For 10 films with (10-10) faces that contain copper, we collect here the density of states near the Fermi level and mean nearest-neighbour distance as obtained from PBE calculations carried out in GPAW 26.7.0.

| crystal | crystal structure | film | DOS within 0.2 eV of the Fermi level (states/eV per atom) | mean nearest-neighbour distance (Å) |
|---|---|---|---|---|
| BaCu(10-10) | P6_3/mmc | 11.7 Å | 0.79 | 2.8737 |
| Cu3AuSn4(10-10) | P-3m1 | 7.4 Å | 0.55 | 2.6161 |
| CuPt(10-10) | R-3m | 6.3 Å | 0.85 | 2.5941 |
| Cu3Sn(10-10) | P6_3/mmc | 9.7 Å | 0.39 | 2.5893 |
| CuSe(10-10) | NiAs type | 6.7 Å | 0.64 | 2.5205 |
| AlCu(10-10) | R-3m | 6.4 Å | 0.32 | 2.5167 |
| Al3Cu2(10-10) | P-3m1 | 10.8 Å | 0.40 | 2.4814 |
| Al6CuPt2(10-10) | P-3m1 | 7.2 Å | 0.44 | 2.4771 |
| Al6Cu2Ru(10-10) | P-3m1 | 7.1 Å | 0.48 | 2.4615 |
| NiCu(10-10) | R-3m | 5.8 Å | 1.08 | 2.4514 |

At one end of the range stands NiCu(10-10), with a density of states near the Fermi level of 1.08 states/eV per atom, and at the other AlCu(10-10), with 0.32 states/eV per atom. For these crystals, the density of states near the Fermi level and the mean nearest-neighbour distance appear to vary independently of one another. Averaged over the 4 crystals that contain aluminium, the density of states near the Fermi level is 0.41 states/eV per atom, while the remaining crystals average 0.72 states/eV per atom.